The following table gives the transverse speed of sound and electronic permittivity of 7 crystals of space group P3m1, as calculated with PBEsol in VASP.

| crystal | transverse speed of sound (km/s) | electronic relative permittivity |
|---|---|---|
| HfSiC2 | 2.912 | 11.97 |
| AlGa2P3 | 3.768 | 9.84 |
| Al2AsP | 3.653 | 8.96 |
| YGaN2 | 2.650 | 7.00 |
| Zn2BeSeS2 | 2.963 | 6.18 |
| Zn2BeCd3S6 | 2.307 | 6.11 |
| Cs3BiSbBr9 | 1.164 | 4.37 |

On the whole, the electronic permittivity increased with the transverse speed of sound, so that crystals with a higher transverse speed of sound mostly had a higher electronic permittivity. An exception to this tendency was Al2AsP: its transverse speed of sound was higher than that of HfSiC2 (3.653 km/s against 2.912 km/s), yet its electronic permittivity was lower (8.96 against 11.97).

Among these crystals, Cs3BiSbBr9 had the lowest transverse speed of sound (1.164 km/s) and AlGa2P3 the highest (3.768 km/s). A similar transverse speed of sound did not imply a similar electronic permittivity: HfSiC2 and Zn2BeSeS2, with 2.912 km/s and 2.963 km/s, had an electronic permittivity of 11.97 and 6.18 respectively.